**Calculated density of states near the Fermi level and work function of films that contain tantalum**

We begin with a table of 15 films that contain tantalum, giving the density of states near the Fermi level and work function of each as calculated with optB86b-vdW in the program VASP 6.6.1. All geometries were taken from earlier relaxations with PBE.

| crystal | crystal structure | film | DOS within 0.2 eV of the Fermi level (states/eV per atom) | work function (eV) |
|---|---|---|---|---|
| ZrTa2C3(001) | Immm | 19.3 Å | 0.304 | 4.500 |
| Ta4NbC5(100) | – | 9 Å, Ta at the surface | 0.322 | 4.417 |
| TaW2Si6(001) | Fmmm | 20.7 Å | 0.386 | 4.594 |
| TaNbC2(11-20) | R-3m | 9.5 Å | 0.407 | 4.154 |
| Ta3NbWC5(100) | – | 9 Å, W at the surface | 0.416 | 4.982 |
| Ta2AsP(100) | Imm2 | 10.1 Å | 0.452 | 4.879 |
| HfTaNbGe6(001) | – | 14 Å, Hf at the surface | 0.518 | 4.056 |
| TaW2(001) | Fmmm | 20.4 Å | 0.563 | 5.021 |
| Ta2NbGe6(001) | – | 14 Å, Ta at the surface | 0.656 | 4.564 |
| TiTaNbGe6(001) | – | 14 Å, Ti at the surface | 0.687 | 4.325 |
| TaAl(11-20) | WC type | 8.8 Å | 0.756 | 3.972 |
| TiTaSi2(11-20) | R-3m | 7.2 Å | 0.800 | 4.697 |
| TiTaSiGe(010) | Cm | 7.1 Å | 0.804 | 4.436 |
| LiZrTa(10-10) | P6_3/mmc | 16.5 Å | 0.960 | 3.558 |
| TaNbRu2(110) | P4/mmm | 8.7 Å | 0.970 | 4.841 |

Setting the density of states near the Fermi level against the work function, we find no consistent pattern in these crystals. Although LiZrTa(10-10) and TaNbRu2(110) share practically the same density of states near the Fermi level (0.960 states/eV per atom, 0.970 states/eV per atom), their work functions of 3.558 eV and 4.841 eV are clearly apart.